Below are LDA values of effective hole mass and minimum direct gap for 12 crystals that contain carbon, obtained with CP2K 2026.2. Geometries come from an earlier relaxation with HSE06+D3. Mean atomic masses derive from the chemical formulas, not from the calculations.

```
crystal	structure	mean atomic mass (u)	hole mass (mₑ)	minimum direct gap (eV)
PH2C8SF3	P-1	14.5	2.924	1.83
H15C14SO	P-1	7.5	2.762	0.88
H3C5	P2_1/c	7.9	1.501	2.55
H3SeC4	P2_1/c	16.3	2.705	2.52
H2C4SN	P2_1/c	12.0	3.063	2.95
H4SeCN2	Pmc2_1	15.4	1.109	2.85
H27SeC17	P-1	6.9	3.345	2.59
H2SeC4N	P2_1/c	17.9	3.470	2.80
H27C17S	P-1	5.9	3.567	2.65
H4SeC7	Pbca	13.9	1.812	2.67
H2C4NO	P2_1/c	10.0	2.801	3.20
TeH27C17	P-1	8.0	1.892	2.13
```

No clear trend links the mean atomic mass to the effective hole mass for these crystals. The effective hole mass is largest for H27C17S, at 3.567 mₑ, and smallest for H4SeCN2, at 1.109 mₑ. Averaged over the 4 crystals that contain sulfur, the effective hole mass is 3.079 mₑ. The remaining crystals average 2.329 mₑ.